This table covers 8 sheets that contain selenium. It shows layer spacing and effective electron mass. These were computed with rev-vdW-DF2, using Quantum ESPRESSO.

| crystal | form | layer spacing (Å) | electron mass (mₑ) |
|---|---|---|---|
| Ge2SeS | 3 layers | 5.3619 | 1.77 |
| PtSnSe2S2 | 2 layers | 5.6309 | 0.74 |
| GeSnSe2 | 3 layers | 5.6386 | 0.45 |
| MoSe2 | 4 layers | 6.5735 | 0.61 |
| CdPSe3 | 2 layers | 6.7123 | 0.14 |
| AgBiP2Se6 | 2 layers | 6.7259 | 0.19 |
| Bi2Se3 | 3 layers | 9.6497 | 0.10 |
| Sb2Te2Se | 2 layers | 9.9321 | 0.10 |

Effective electron mass and layer spacing tend to move in opposite directions. Where the effective electron mass is larger, the layer spacing is usually smaller. The tendency does not hold for MoSe2 and GeSnSe2. The effective electron mass is 0.61 mₑ for MoSe2 and 0.45 mₑ for GeSnSe2. The layer spacing is 6.5735 Å for MoSe2 and 5.6386 Å for GeSnSe2, so larger for MoSe2.